### Crystals of space group Cmc2_1 that contain oxygen and their band gaps

Below are 17 crystals of space group Cmc2_1 that contain oxygen. Their band gaps were calculated with r2SCAN. The program was VASP. The atomic positions and cells had already been relaxed with PBEsol. The mean atomic mass is not a result of the calculations. It follows from the formula.

```
crystal      band gap (eV)  mean atomic mass (u)
Li2FeO3               0.74                 19.62
Si2N2O                5.56                 20.04
Li2GeO3               4.38                 22.42
Mg3Ti2O7              3.36                 23.39
Sc2TiO5               3.70                 27.22
Na2GeO3               3.71                 27.77
MgCo2O3               0.30                 31.69
MgZn2O3               1.89                 33.84
CoO                   0.34                 37.47
BaMo2Se2O11           2.76                 41.45
NbSbO5                3.04                 42.09
Sc2HfO5               5.26                 43.55
TaAlO4                3.64                 45.32
ScTaO4                3.90                 48.32
LaTaO4                3.89                 63.98
La2SeSO2              1.21                 70.14
Hf2N2O                3.76                 80.20
```

The band gap does not tell us much about the mean atomic mass here. Group the crystals by whether they contain scandium. There are 3 that do, with a mean band gap of 4.29 eV. The others have a mean band gap of 2.76 eV.